The static permittivity and bulk modulus of crystals that contain silicon

The static permittivity and bulk modulus of 12 crystals that contain silicon are listed below. They were computed with VASP 6.6.1, using PBEsol.

```
crystal,structure,static relative permittivity,bulk modulus (GPa)
Mg3Si2GeP3N3,P31m,10.61,87.9
SiO2,rutile,10.59,294.2
SiGeSnO6,P1,6.49,29.4
Ti2SiGeN4O2,P1,9.16,94.3
TiPtSi,half-Heusler,22.95,180.5
Si2SnC3,P3m1,11.49,183.7
CaSiF6,Fm-3m,4.43,68.9
SnSiO4,Cmmm,12.85,243.2
SiCN2,Pmn2_1,8.37,203.4
SnSiO4,Pc,5.28,13.3
Zr2SiGeO8,I-4,17.10,233.1
ScInSi2O7,C2,9.80,163.9
```

The static permittivity ranges from 4.43 for CaSiF6 to 22.95 for TiPtSi. The bulk modulus and the static permittivity tend to rise together. Where the bulk modulus is higher, the static permittivity is mostly higher too. SiO2 and TiPtSi go against this tendency. The bulk modulus of SiO2 is higher, 294.2 GPa against 180.5 GPa. Yet its static permittivity is lower, 10.59 against 22.95. TiPtSi and Si2SnC3 are close in bulk modulus (180.5 GPa, 183.7 GPa). They differ clearly in static permittivity (22.95, 11.49).